# Crystals of space group P3m1: minimum direct gaps

For 10 crystals of space group P3m1 we calculated the minimum direct gaps with B3LYP, using the unnamed plane-wave code, and collected the results in the table below. The atomic positions and cell shapes were taken from a prior relaxation with PBEsol. The mean atomic mass in the table is not a result of the calculations. It follows directly from the formula.

| crystal | mean atomic mass (u) | minimum direct gap (eV) |
|---|---|---|
| Zn3PbS4 | 66 | 2.4 |
| ZnGeO2 | 43 | 2.0 |
| GaAlN2 | 31 | 4.5 |
| YScAlN3 | 34 | 3.0 |
| Zn3CdS4 | 55 | 3.1 |
| YScInN3 | 48 | 3.6 |
| GaInSbAs | 95 | 0.6 |
| ScAl2InN4 | 34 | 3.2 |
| ZnCdO2 | 52 | 1.5 |
| YScGaN3 | 41 | 3.4 |

As a rule, the mean atomic mass is lower where the minimum direct gap is larger. This is a tendency, not a strict law. YScInN3 and YScAlN3 go against this tendency. YScInN3 has the larger minimum direct gap of the two (3.6 eV against 3.0 eV), yet its mean atomic mass (48 u) is higher than that of YScAlN3 (34 u).